Work function and net spin moment per atom, films that contain manganese

Listed here are 11 films that contain manganese and their work function and net spin moment per atom, each value calculated by CP2K with LDA. Relaxation of the structures was done earlier, with PBE.

| crystal | crystal structure | film | work function (eV) | net moment per atom (μB) |
|---|---|---|---|---|
| Mn3Sn(0001) | P6_3/mmc | 6.5 Å | 4.2 | 2.6 |
| MnO(001) | rock salt | 8.9 Å | 2.9 | 2.4 |
| MnFeNi2(100) | I-4m2 | 3.6 Å | 3.7 | 2.2 |
| MnBi(11-20) | NiAs type | 4.3 Å | 4.5 | 1.7 |
| CsMn2P2(101) | I4/mmm | 3.7 Å | 3.7 | 1.4 |
| MnNiGe(11-20) | P6_3/mmc | 8.2 Å | 4.6 | 1.2 |
| MnNiP(010) | Pnma | 6.9 Å | 4.6 | 1.1 |
| MnNi2Ge(110) | Heusler | 8.2 Å | 4.5 | 1.1 |
| MnZn3(111) | Cu3Au type | 8.8 Å | 4.5 | 0.9 |
| Ti2MnTe6(001) | – | 8 Å, Ti at the surface | 5.2 | 0.3 |
| MnFeB8(110) | P2/m | 7.5 Å | 5.2 | 0.0 |

- A larger work function generally goes with a smaller net spin moment per atom here, though not in every case.
- MnNiGe(11-20) and MnZn3(111) go against this: MnNiGe(11-20) has the larger work function (4.6 eV against 4.5 eV) but the larger net spin moment per atom (1.2 μB against 0.9 μB).
- The net spin moment per atom of Mn3Sn(0001), 2.6 μB, is the largest in the table. That of MnFeB8(110), 0.0 μB, is the smallest.